Minimum direct gaps for a set of crystals of three elements

Listed: minimum direct gaps of 13 crystals of three elements, computed with optB86b-vdW in VASP. The geometries used here come from an earlier relaxation with r2SCAN. Mean atomic masses are taken from the formulas, not from the calculations.

```
crystal   structure  minimum direct gap (eV)  mean atomic mass (u)
Ca2Nb2O7       C2/m                    4.188                  34.4
InHO2        Pmn2_1                    1.969                  37.0
Y3AlN4           Pm                    1.802                  43.7
HfTiO4     I4_1/amd                    3.537                  48.4
LuHO2        Pmn2_1                    4.442                  52.0
BiVO4        I4_1/a                    2.198                  54.0
HfWO5            Pm                    0.997                  63.2
NaInSe2       I-42d                    1.413                  73.9
Sn2SeS       P4/nmm                    0.610                  87.1
CsLuS2         R-3m                    2.693                  93.0
LiInTe2       I-42d                    1.421                  94.2
TlAgTe       P4/nmm                    0.883                 146.6
TlAgTe         Pnma                    0.654                 146.6
```

Where the minimum direct gap is larger, the mean atomic mass is usually lower. Against this trend, the mean atomic mass of LuHO2 (52.0 u) is higher than that of InHO2 (37.0 u), even though the minimum direct gap of LuHO2 (4.442 eV) is larger than that of InHO2 (1.969 eV). The largest minimum direct gap is found for LuHO2 (4.442 eV), the smallest for Sn2SeS (0.610 eV). Averaged over the 6 crystals that contain oxygen, the minimum direct gap is 2.889 eV. Over the remaining crystals it is 1.354 eV.